**Films that contain copper: mean nearest-neighbour distance and surface energy**

The table lists 11 films that contain copper. For each one it gives the mean nearest-neighbour distance and surface energy. All values were calculated with MACE-MPA-0 in MACE.

| crystal | crystal structure | film | mean nearest-neighbour distance (Å) | surface energy (J/m²) |
|---|---|---|---|---|
| LaGa3Cu(100) | I4mm | 6.4 Å | 2.635 | 1.0 |
| CuPt(11-20) | R-3m | 8.1 Å | 2.605 | 1.9 |
| TiCu(001) | P4/nmm | 17.5 Å | 2.601 | 2.2 |
| AlCu2Ag2(11-20) | R3m | 8.4 Å | 2.561 | 0.9 |
| AlCu5(001) | P2/m | 19.0 Å | 2.552 | 1.3 |
| Cu2Pt(11-20) | P-3m1 | 5.4 Å | 2.505 | 1.7 |
| Al2Cu(110) | antifluorite | 10.1 Å | 2.491 | 1.1 |
| NiCu2(110) | C2/m | 9.9 Å | 2.459 | 1.8 |
| CoCu3(11-20) | R-3m | 5.0 Å | 2.451 | 1.7 |
| Co3Cu(100) | I4/mmm | 7.0 Å | 2.432 | 2.1 |
| AlCoCu(11-20) | P3m1 | 6.7 Å | 2.392 | 1.5 |

Of all crystals in the table, TiCu(001) has the highest surface energy (2.2 J/m²). AlCu2Ag2(11-20) has the lowest surface energy (0.9 J/m²). Knowing the surface energy of a crystal in this table does not help you guess its mean nearest-neighbour distance. Split the table into two groups. The 4 crystals that contain aluminium have a mean surface energy of 1.2 J/m². The rest have a mean of 1.8 J/m².